A table of volume per atom and density for crystals that contain tellurium

We calculated the volume per atom and density of 11 crystals that contain tellurium with PBE, using VASP 6.6.1, and list them in the table. Only the mean atomic mass is not a calculated result. It is obtained from the formula.

| crystal | volume per atom (Å³) | mean atomic mass (u) | density (g/cm³) |
|---|---|---|---|
| Bi6Te (P1) | 35.27 | 197.35 | 9.292 |
| Cd2TeO (P6_3/mmc) | 21.90 | 92.10 | 6.984 |
| TmNbTe3 (cubic perovskite) | 31.83 | 128.93 | 6.726 |
| Sn2TeS (R-3m) | 28.59 | 99.27 | 5.766 |
| TeO (P6mm) | 20.78 | 71.80 | 5.738 |
| Ti2Te2S (R-3m) | 22.79 | 76.60 | 5.582 |
| Mn2Te3S (Cmmm) | 27.92 | 87.46 | 5.201 |
| Be2Te (CdI2 type) | 16.03 | 48.54 | 5.028 |
| Mg3Cd2Te3 (R-3m) | 32.87 | 85.07 | 4.297 |
| Sr2Be2Te3 (R-3m) | 35.02 | 82.29 | 3.902 |
| Na2Te2H (Fmmm) | 38.01 | 60.44 | 2.640 |

Of the crystals in the table, Bi6Te has the highest density, at 9.292 g/cm³, while Na2Te2H has the lowest, at 2.640 g/cm³. On the whole, the mean atomic mass is higher where the density is higher, although the rule is not strict.

TeO and Mg3Cd2Te3 provide a counterexample. The density of TeO is higher (5.738 g/cm³ against 4.297 g/cm³), but the mean atomic mass of TeO is lower (71.80 u against 85.07 u). Density is the mean atomic mass divided by the volume per atom, so a crystal with heavier atoms can still be less dense if each atom takes up enough room. This is the case for Mg3Cd2Te3, with 32.87 Å³ per atom against 20.78 Å³ for TeO. Because PBE tends to give slightly larger volumes than measured, the densities it yields are usually slightly too low.